The table below lists the longitudinal speed of sound and Young's modulus of 12 crystals that contain antimony, all calculated with PET-OMAD-S in UPET.

| crystal | longitudinal speed of sound (km/s) | Young's modulus (GPa) |
|---|---|---|
| NiCuSb2 (P-3m1) | 4.20 | 106.2 |
| CuSbN2 (I-42d) | 5.18 | 96.4 |
| Al2Ga2SbAs3 (Pm) | 4.82 | 87.2 |
| Ga5InSb2As4 (Pm) | 4.14 | 75.0 |
| GaIn3SbN3 (Pm) | 4.01 | 72.0 |
| Ga2In2SbAs3 (Pmm2) | 4.00 | 67.9 |
| Mg4AlSb (R-3m) | 5.20 | 62.3 |
| Al2In2Sb3As (Pmm2) | 4.00 | 61.2 |
| GaIn2Sb3 (Imm2) | 3.62 | 56.8 |
| In2CdSnSb4 (Cm) | 3.49 | 51.9 |
| CaCd2Sb2 (P-3m1) | 3.35 | 48.1 |
| K2Ca2SbAs (P4mm) | 3.46 | 25.8 |

Of all the crystals in the table, Mg4AlSb has the highest longitudinal speed of sound, at 5.20 km/s, and CaCd2Sb2 the lowest longitudinal speed of sound, at 3.35 km/s. A higher longitudinal speed of sound and a higher Young's modulus tend to go together in these crystals, even if not every crystal fits the pattern. Not every pair follows this pattern. Compare Mg4AlSb and NiCuSb2: Mg4AlSb has the higher longitudinal speed of sound, 5.20 km/s to 4.20 km/s, and still its Young's modulus, 62.3 GPa, is lower than the 106.2 GPa of NiCuSb2. The 3 crystals that contain aluminium have a mean longitudinal speed of sound of 4.67 km/s, while the rest average 3.94 km/s.